The values in the table below are the Debye temperature and Poisson's ratio of 14 crystals of space group R3m that contain sulfur, calculated with PET-OMAD-S using UPET 0.3.1.

```
crystal      elastic Debye temperature (K)  Poisson's ratio
SnPbSeS                             210.84            0.297
Mg4Te2SeS                           217.97            0.354
MgZn4S5                             340.13            0.322
Mg4CdS5                             294.18            0.367
NbAg3TeS3                           183.43            0.288
Cd5Te2Se2S                          175.94            0.356
AgSbSeS                             215.56            0.362
Mg2Cd6Se5S3                         286.82            0.292
ZnHgTeS                             187.94            0.341
ZnCd3SeS3                           231.28            0.353
CdPbSeS                             211.09            0.325
NbAg3Te3S                           156.88            0.287
BeCdSeS                             290.98            0.317
Zn3Hg2SeS4                          235.63            0.337
```

Sorting the table by Debye temperature does not bring the Poisson's ratio into any recognisable order. No crystal in the table has a Poisson's ratio above that of Mg4CdS5, which is 0.367, or below that of NbAg3Te3S, which is 0.287.